Table: density and mean nearest-neighbour distance of crystals that contain oxygen

You'll find 9 crystals that contain oxygen listed below together with their density and mean nearest-neighbour distance, each calculated with rigid-ion Morse using LAMMPS.

| crystal | density (g/cm³) | mean nearest-neighbour distance (Å) |
|---|---|---|
| Zr2SiGeO8 (I-4m2) | 5.00 | 1.7258 |
| Mg2TiSiO6 (R-3) | 3.70 | 1.8488 |
| Zr2GeSnO8 (I-4) | 6.30 | 1.9052 |
| Zr4Ti3SnO16 (Pmm2) | 5.12 | 2.0210 |
| BaCaTi2O6 (P4/mmm) | 5.06 | 2.1061 |
| SrZnO2 (Pnma) | 5.51 | 2.1103 |
| BaZnO2 (P3_121) | 5.71 | 2.1368 |
| Sr3ZrSn2O9 (P4/mmm) | 5.90 | 2.2095 |
| CaZnO2 (P4/mmm) | 4.82 | 2.2789 |

The mean nearest-neighbour distance does not follow the density in any clear way in this set. Zr2SiGeO8 and BaCaTi2O6 have almost the same density (5.00 g/cm³ and 5.06 g/cm³), but their mean nearest-neighbour distance differs clearly (1.7258 Å against 2.1061 Å). CaZnO2 has the largest mean nearest-neighbour distance in the table, at 2.2789 Å, and Zr2SiGeO8 the smallest, at 1.7258 Å.